Below, the volume per atom and density are listed for 18 crystals that contain platinum. These values were obtained from calculations with PBE in VASP. The mean atomic mass is listed for reference. It follows from the formula and is not a result of the calculations.

| crystal | structure | volume per atom (Å³) | mean atomic mass (u) | density (g/cm³) |
|---|---|---|---|---|
| Pt2Ru | P6_3/mmc | 15.0 | 163.7 | 18.1 |
| PtH | NiAs type | 9.2 | 98.0 | 17.6 |
| Pt2C | P-4m2 | 13.5 | 134.1 | 16.5 |
| HfPt2 | fluorite | 20.3 | 189.6 | 15.5 |
| Pt3Ge2 | P-4m2 | 17.0 | 146.1 | 14.3 |
| MgPt3N | Pm-3m | 14.8 | 124.7 | 14.0 |
| TiPt | CsCl type | 16.1 | 121.5 | 12.6 |
| Cu3Pt | Cu3Au type | 12.9 | 96.4 | 12.4 |
| PtF2 | cubic Laves | 11.3 | 77.7 | 11.4 |
| PtGe2 | Pnnm | 18.3 | 113.4 | 10.3 |
| PtSn3 | Cu3Au type | 23.3 | 137.8 | 9.8 |
| PtMoGe4 | P2_1/m | 17.1 | 96.9 | 9.4 |
| PtSiPb3 | cubic perovskite | 31.7 | 169.0 | 8.9 |
| Pd3PtSe4 | P4_2/m | 20.6 | 103.8 | 8.4 |
| Al2Pt | R-3m | 17.5 | 83.0 | 7.9 |
| Cu5Pt2 | F-43m | 21.3 | 101.1 | 7.9 |
| PtTeSe3 | cubic perovskite | 24.5 | 111.9 | 7.6 |
| TaPtGe4 | P-6m2 | 26.7 | 111.1 | 6.9 |

The highest density in the table is found for Pt2Ru (18.1 g/cm³), and the lowest for TaPtGe4 (6.9 g/cm³). Where the density is higher, the volume per atom is mostly smaller. This does not hold for HfPt2 and PtF2. The density of HfPt2 is higher (15.5 g/cm³ against 11.4 g/cm³), but its volume per atom is larger, at 20.3 Å³ against 11.3 Å³. That HfPt2 is denser than PtF2, despite its larger volume per atom, follows from its heavier atoms: 189.6 u on average, compared with 77.7 u. Density equals mean atomic mass divided by volume per atom, and the difference in mass is the larger effect here.